The following table covers 18 crystals that contain rhenium. The elastic constant C12 and density given there were calculated in MACE 0.3.16 with MACE-MPA-0. The mean atomic mass is simply derived from the formula and is not a calculated result.

| crystal | C12 (GPa) | mean atomic mass (u) | density (g/cm³) |
|---|---|---|---|
| Mg4ReN4 (P-43m) | 35 | 38 | 4.927 |
| MgTaZnRe (F-43m) | 149 | 114 | 11.990 |
| VReB4 (P-6m2) | 166 | 47 | 8.745 |
| Zn4GaRe (F-43m) | 113 | 86 | 10.282 |
| AlRe3 (R-3m) | 282 | 146 | 16.693 |
| NiReAs (half-Heusler) | 197 | 107 | 11.687 |
| ScTaZnRe (F-43m) | 140 | 119 | 12.113 |
| CrRe2 (P-3m1) | 197 | 141 | 16.500 |
| LiRePb2O6 (Fm-3m) | 69 | 70 | 9.063 |
| GaNiPtRe (F-43m) | 252 | 127 | 14.798 |
| Na2ReMoO6 (R-3) | 77 | 42 | 5.850 |
| Sr2MgReS6 (Fm-3m) | 39 | 58 | 4.284 |
| NiReP (half-Heusler) | 266 | 92 | 11.250 |
| YTaZnRe (F-43m) | 123 | 130 | 12.146 |
| CdRe3Ge2 (P6/mmm) | 126 | 136 | 12.413 |
| Cr3ReSi4 (R3) | 126 | 57 | 7.278 |
| ReW3 (P4_2/mmc) | 203 | 184 | 19.118 |
| GaCoRe2 (Heusler) | 308 | 125 | 15.263 |

There is a general tendency for the density to be higher where the elastic constant C12 is higher. This does not hold for VReB4 and YTaZnRe. The elastic constant C12 of VReB4 is higher, at 166 GPa against 123 GPa, but its density is lower, at 8.745 g/cm³ against 12.146 g/cm³.